The table below lists the density and volume per atom of 12 elemental crystals, calculated with r2SCAN in VASP.

```
crystal        density (g/cm³)  volume per atom (Å³)
Ca (P6_3/mmc)             1.54                 43.31
Sc (diamond)              2.31                 32.39
Y (diamond)               3.63                 40.72
In (diamond)              5.21                 36.56
As (Pm-3m)                6.29                 19.78
Sn (Pm-3m)                6.92                 28.50
Cd (Pm-3m)                7.27                 25.69
Zn (Cmce)                 7.38                 14.72
Co (P-3m1)                9.16                 10.69
Au (bcc)                 18.48                 17.70
W (hcp)                  18.65                 16.37
W (fcc)                  18.76                 16.27
```

The highest density in the table is found for W (fcc) (18.76 g/cm³), and the lowest density for Ca (1.54 g/cm³). Where a crystal has a higher density than another, its volume per atom is in most cases smaller. An exception is found for Au and Zn: Au has the higher density of the two (18.48 g/cm³ against 7.38 g/cm³), yet its volume per atom is larger (17.70 Å³ against 14.72 Å³). For Au, the volume per atom is larger than for Zn, yet the density is higher. This follows from the mean atomic masses, 197.0 u for Au against 65.4 u for Zn: density is mean atomic mass divided by volume per atom, and the mass ratio exceeds the volume ratio.